### A table of films with (11-20) faces that contain selenium with their minimum direct gap, electron affinity and ionisation energy

Calculations with PBEsol in Quantum ESPRESSO 7.5 give the minimum direct gap, electron affinity and ionisation energy for the 12 films with (11-20) faces that contain selenium in the table below.

<table>
<tr><th>crystal</th><th>crystal structure</th><th>film</th><th>minimum direct gap (eV)</th><th>electron affinity (eV)</th><th>ionisation energy (eV)</th></tr>
<tr><td>InAgSeS(11-20)</td><td>R3m</td><td>3.8 Å</td><td>2.526</td><td>3.6</td><td>6.1</td></tr>
<tr><td>Zn4CdSeS4(11-20)</td><td>R3m</td><td>5.8 Å</td><td>2.117</td><td>3.8</td><td>5.9</td></tr>
<tr><td>Ca3SeS2(11-20)</td><td>P-6m2</td><td>6.0 Å</td><td>1.933</td><td>2.5</td><td>4.4</td></tr>
<tr><td>MgPbSeS(11-20)</td><td>R3m</td><td>8.0 Å</td><td>1.835</td><td>3.3</td><td>5.1</td></tr>
<tr><td>ZnCdSe2(11-20)</td><td>P3m1</td><td>8.3 Å</td><td>1.746</td><td>4.1</td><td>5.8</td></tr>
<tr><td>Sc2SeSO(11-20)</td><td>P6_3mc</td><td>5.3 Å</td><td>1.516</td><td>3.6</td><td>5.1</td></tr>
<tr><td>ZnCd3Se4(11-20)</td><td>P3m1</td><td>10.5 Å</td><td>1.436</td><td>4.3</td><td>5.7</td></tr>
<tr><td>Tl3AsSe3(11-20)</td><td>R3m</td><td>14.6 Å</td><td>0.837</td><td>3.8</td><td>4.6</td></tr>
<tr><td>Cd2Pb3Te4Se(11-20)</td><td>R-3m</td><td>8.8 Å</td><td>0.661</td><td>4.1</td><td>4.8</td></tr>
<tr><td>Ge4SnTe4Se(11-20)</td><td>R3m</td><td>4.2 Å</td><td>0.581</td><td>4.0</td><td>4.5</td></tr>
<tr><td>MgGeSe3(11-20)</td><td>R3c</td><td>13.2 Å</td><td>0.561</td><td>5.4</td><td>5.9</td></tr>
<tr><td>Hg2TeSe(11-20)</td><td>R3m</td><td>9.0 Å</td><td>0.530</td><td>4.5</td><td>5.1</td></tr>
</table>

Crystals with a larger electron affinity mostly have a smaller minimum direct gap. One exception: ZnCdSe2(11-20) has a larger electron affinity than Tl3AsSe3(11-20) (4.1 eV against 3.8 eV), while its minimum direct gap is larger (1.746 eV against 0.837 eV). The mean minimum direct gap is 1.985 eV for the 5 crystals that contain sulfur and 0.907 eV for all the others. The minimum direct gap ranges from 0.530 eV for Hg2TeSe(11-20) up to 2.526 eV for InAgSeS(11-20).